This section reports calculated values of the c-axis product of resistivity and mean free path and Fermi velocity for 10 crystals of space group I4/mmm. All calculations were carried out in VASP at the r2SCAN level.

```
crystal  c-axis product of resistivity and mean free path (×10⁻¹⁶ Ω m²)  mean Fermi velocity (×10⁵ m/s)
TaPt2                                                              14.9                           5.529
Nb2Mo                                                               8.2                           5.443
TiGa2                                                              15.5                           4.850
TiAl2                                                              15.3                           4.823
LaN2                                                                6.0                           4.724
NbRu2                                                              17.4                           4.564
Ru2Mo                                                               5.3                           4.404
CsN2                                                               12.3                           3.699
Pd2W                                                               29.0                           1.955
CsS2                                                               10.9                           1.908
```

Knowledge of the c-axis product of resistivity and mean free path of a crystal in this table gives little indication of its Fermi velocity.